For 9 crystals of space group P-42_1m, band gap and formation energy were calculated with PBEsol in VASP and are tabulated below. The column of mean atomic mass needs no calculation, since the formula fixes it.

```json
[
  {"crystal": "NaPb5", "band gap (eV)": 0.0, "formation energy (eV/atom)": 0.0417, "mean atomic mass (u)": 176.50},
  {"crystal": "LiSbTe2", "band gap (eV)": 0.0, "formation energy (eV/atom)": -0.3979, "mean atomic mass (u)": 95.97},
  {"crystal": "Ag3Se2", "band gap (eV)": 0.0, "formation energy (eV/atom)": -0.0099, "mean atomic mass (u)": 96.31},
  {"crystal": "Hg3Se2", "band gap (eV)": 0.0, "formation energy (eV/atom)": -0.0076, "mean atomic mass (u)": 151.94},
  {"crystal": "YAgTe2", "band gap (eV)": 0.8, "formation energy (eV/atom)": -0.9090, "mean atomic mass (u)": 112.99},
  {"crystal": "Sr2MgPb2O7", "band gap (eV)": 1.3, "formation energy (eV/atom)": -1.8291, "mean atomic mass (u)": 60.49},
  {"crystal": "Sr2MgSn2O7", "band gap (eV)": 2.3, "formation energy (eV/atom)": -2.2268, "mean atomic mass (u)": 45.75},
  {"crystal": "Sr2MgGe2O7", "band gap (eV)": 3.6, "formation energy (eV/atom)": -2.4926, "mean atomic mass (u)": 38.07},
  {"crystal": "Sr2MgSi2O7", "band gap (eV)": 4.5, "formation energy (eV/atom)": -3.0851, "mean atomic mass (u)": 30.64}
]
```

The series Sr2MgSi2O7 4.5 eV, Sr2MgGe2O7 3.6 eV, Sr2MgSn2O7 2.3 eV, Sr2MgPb2O7 1.3 eV shows a band gap that falls at every step down the group. Where the formation energy is higher, the band gap is usually smaller. Mean band gap: 2.9 eV for the 4 crystals that contain oxygen, 0.2 eV for the others.